Electron affinity, band gap and ionisation energy in a set of films with (11-20) faces

To get a feel for how such data can be read, we start from a table of 10 films with (11-20) faces. Their electron affinity, band gap and ionisation energy were calculated with r2SCAN+D3(BJ) in VASP. For these calculations we started from crystal structures that had been relaxed with PBE.

```
crystal,crystal structure,film,electron affinity (eV),band gap (eV),ionisation energy (eV)
Li4BrCl3(11-20),R-3m,9.3 Å,1.329,5.3,6.667
Mg2SeS(11-20),P3m1,12.5 Å,3.034,3.6,6.654
CdS(11-20),NiAs type,11.5 Å,4.607,1.8,6.435
MgCd4Se5(11-20),R3m,8.7 Å,4.170,2.0,6.122
CdHgSeS(11-20),–,"9 Å, S at the surface",4.540,1.4,5.960
AlIn2AsP2(11-20),P3m1,6.2 Å,4.622,0.9,5.529
Al4SbAsP2(11-20),R3m,6.1 Å,5.046,0.3,5.333
In2AsP(11-20),R3m,8.6 Å,4.015,1.3,5.317
AlGa4Sb5(11-20),R3m,6.6 Å,4.575,0.3,4.861
Li3As(11-20),P6/mmm,4.5 Å,2.117,1.3,3.467
```

If we separate the crystals that contain aluminium from the others, we find a mean band gap of 0.5 eV for these 3 and 2.4 eV for the remaining ones. As a rule of thumb for this table, a higher ionisation energy mostly comes with a larger band gap, even if not every pair of crystals follows it. Not every pair follows the trend, however. Al4SbAsP2(11-20) has a higher ionisation energy than Li3As(11-20), with 5.333 eV compared with 3.467 eV, but its band gap of 0.3 eV is smaller than the 1.3 eV of Li3As(11-20).